**The maximum gap near the Fermi level and substitution energy of antimony-doped crystals from calculation**

Each of the 11 antimony-doped crystals in the table has been treated with PBEsol in the unnamed plane-wave code, and the maximum gap near the Fermi level and substitution energy given there are the results of these calculations.

| crystal | crystal structure | defect | max. gap near the Fermi level (eV) | substitution energy (eV) |
|---|---|---|---|---|
| KZn2BBr2O3 | R32 | Sb-doped, cell of 63 atoms | 2.50 | 3.41 |
| WMoSe4 | – | Sb-doped, sheet, cell of 36 atoms | 1.39 | 2.11 |
| MoTe2 | – | Sb-doped, sheet, cell of 36 atoms | 1.08 | 1.24 |
| Ga2S3 | Cc | Sb-doped, cell of 40 atoms | 1.06 | 2.30 |
| CdSiP2 | I-42d | Sb-doped, cell of 32 atoms | 0.96 | 2.12 |
| MgSiN2 | Pna2_1 | Sb-doped, cell of 32 atoms | 0.95 | 6.11 |
| Al4SeC2S | I-4 | Sb-doped, cell of 64 atoms | 0.71 | 3.55 |
| Sc4C3 | I-43d | Sb-doped, cell of 28 atoms | 0.50 | 2.23 |
| Ag5PS4Cl2 | Amm2 | Sb-doped, cell of 36 atoms | 0.46 | 1.61 |
| MgHgTeSe | R3m | Sb-doped, cell of 28 atoms | 0.35 | 2.22 |
| Si4Ge | R-3m | Sb-doped, cell of 40 atoms | 0.21 | 0.90 |

The highest substitution energy in the table, 6.11 eV, belongs to Sb-doped MgSiN2, whereas Sb-doped Si4Ge has the lowest, 0.90 eV. Ordering the crystals by maximum gap near the Fermi level does not bring any clear order into their values of substitution energy. Between Sb-doped CdSiP2 and Sb-doped MgSiN2, the maximum gap near the Fermi level hardly differs (0.96 eV compared with 0.95 eV), while the substitution energy differs markedly (2.12 eV compared with 6.11 eV).

Each defect is taken as neutral, and its energy is stated for atoms exchanged with the pure elements.